### Minimum direct gaps computed for crystals of space group Cm

I calculated the minimum direct gaps of 11 crystals of space group Cm with PBE0, using VASP 6.6.1, and the values are collected in the table below. Before these calculations I had relaxed the crystal structures with PBE. The column with the mean atomic mass is taken from the formula, not from the calculations.

| crystal | minimum direct gap (eV) | mean atomic mass (u) |
|---|---|---|
| KZrTiBiO6 | 5.295 | 48.3 |
| NaZrTiBiO6 | 5.145 | 46.7 |
| Zn3CdTe2SeS | 2.204 | 84.3 |
| LiZrTiBiO6 | 5.144 | 45.1 |
| Cd6Se5S | 2.187 | 91.8 |
| Mg6Se5S | 4.274 | 47.7 |
| AlIn4AsP4 | 1.998 | 68.5 |
| Al3SbAs2 | 2.067 | 58.8 |
| AlIn4SbP4 | 1.410 | 73.2 |
| Cd7Te4Se2S | 1.790 | 106.2 |
| Ge13Sn | 0.271 | 75.9 |

Of all the crystals here, KZrTiBiO6 has the largest minimum direct gap, 5.295 eV, and Ge13Sn the smallest minimum direct gap, 0.271 eV. Where the mean atomic mass is higher, the minimum direct gap is mostly smaller. An exception I noticed is Zn3CdTe2SeS: its mean atomic mass of 84.3 u is above the 68.5 u of AlIn4AsP4, but its minimum direct gap, 2.204 eV, is larger than the 1.998 eV I get for AlIn4AsP4.